# Density and volume per atom for a set of crystals that contain fluorine

Calculated with RPBE+D4 in VASP 6.6.1, the density and volume per atom of 7 crystals that contain fluorine are summarized in the following table. The column of mean atomic masses follows from the composition alone and required no calculation.

| crystal | structure | mean atomic mass (u) | density (g/cm³) | volume per atom (Å³) |
|---|---|---|---|---|
| GaF | zinc blende | 44.4 | 3.3 | 22.52 |
| PbF2 | fluorite | 81.7 | 7.5 | 18.20 |
| TaF3 | ReO3 type | 59.5 | 5.6 | 17.72 |
| GaF | CsCl type | 44.4 | 4.3 | 17.32 |
| ScF3 | ReO3 type | 25.5 | 2.5 | 16.96 |
| KFeF3 | cubic perovskite | 30.4 | 3.4 | 14.79 |
| CdF2 | fluorite | 50.1 | 6.0 | 13.83 |

Across the table, mean atomic mass and density broadly rise together. For GaF (zinc blende) and KFeF3, the trend does not hold: the mean atomic mass is 44.4 u for GaF (zinc blende) and 30.4 u for KFeF3, whereas the density is 3.3 g/cm³ and 3.4 g/cm³, respectively, so the density of GaF (zinc blende) is lower. A larger volume per atom (22.52 Å³ against 14.79 Å³) makes GaF (zinc blende) the less dense of the two, although its atoms are heavier than those of KFeF3. This follows from density being the mean atomic mass over the volume per atom. PbF2 shows the highest density in the set, 7.5 g/cm³, and ScF3 the lowest, 2.5 g/cm³.